### Calculated band gap, mean nearest-neighbour distance and density of crystals that contain magnesium

The table lists the band gap, mean nearest-neighbour distance and density of 13 crystals that contain magnesium. All values were calculated with PBEsol in GPAW.

```json
[
  {"crystal": "MgGeAsP (P-4)", "band gap (eV)": 1.2, "mean nearest-neighbour distance (Å)": 2.424, "density (g/cm³)": 3.617},
  {"crystal": "MgZn5O6 (R3)", "band gap (eV)": 1.1, "mean nearest-neighbour distance (Å)": 1.969, "density (g/cm³)": 5.237},
  {"crystal": "Mg3ZnGe2O8 (R-3m)", "band gap (eV)": 2.3, "mean nearest-neighbour distance (Å)": 1.878, "density (g/cm³)": 4.772},
  {"crystal": "Sr3MgO4 (Pm-3m)", "band gap (eV)": 2.1, "mean nearest-neighbour distance (Å)": 2.493, "density (g/cm³)": 4.704},
  {"crystal": "Mg4Ta2Se9 (P-3c1)", "band gap (eV)": 0.4, "mean nearest-neighbour distance (Å)": 2.563, "density (g/cm³)": 5.684},
  {"crystal": "Li2Mg3Au (P-3m1)", "band gap (eV)": 0.0, "mean nearest-neighbour distance (Å)": 2.776, "density (g/cm³)": 4.397},
  {"crystal": "Mg4ZnCdAs4 (Pm)", "band gap (eV)": 0.5, "mean nearest-neighbour distance (Å)": 2.630, "density (g/cm³)": 4.641},
  {"crystal": "MgOsO3 (R-3)", "band gap (eV)": 0.0, "mean nearest-neighbour distance (Å)": 1.980, "density (g/cm³)": 8.525},
  {"crystal": "Mg3Cd5SeS7 (P3m1)", "band gap (eV)": 1.1, "mean nearest-neighbour distance (Å)": 2.488, "density (g/cm³)": 4.021},
  {"crystal": "Mg3ZnSe2S2 (Cm)", "band gap (eV)": 2.2, "mean nearest-neighbour distance (Å)": 2.424, "density (g/cm³)": 3.199},
  {"crystal": "CaMgSi2O6 (R-3)", "band gap (eV)": 5.2, "mean nearest-neighbour distance (Å)": 1.862, "density (g/cm³)": 3.193},
  {"crystal": "MgTe2 (R-3m)", "band gap (eV)": 0.0, "mean nearest-neighbour distance (Å)": 2.828, "density (g/cm³)": 4.802},
  {"crystal": "CaMgMn2Bi4 (Pmm2)", "band gap (eV)": 0.0, "mean nearest-neighbour distance (Å)": 2.979, "density (g/cm³)": 8.418}
]
```

CaMgMn2Bi4 has the largest mean nearest-neighbour distance of the table, 2.979 Å. CaMgSi2O6 has the smallest, 1.862 Å. The mean nearest-neighbour distance and the band gap tend to move in opposite directions. This holds for most entries. An exception appears with Sr3MgO4 and MgOsO3. With 2.493 Å, Sr3MgO4 has the larger mean nearest-neighbour distance, while MgOsO3 has 1.980 Å. The band gap of Sr3MgO4, 2.1 eV, is larger than the 0.0 eV of MgOsO3.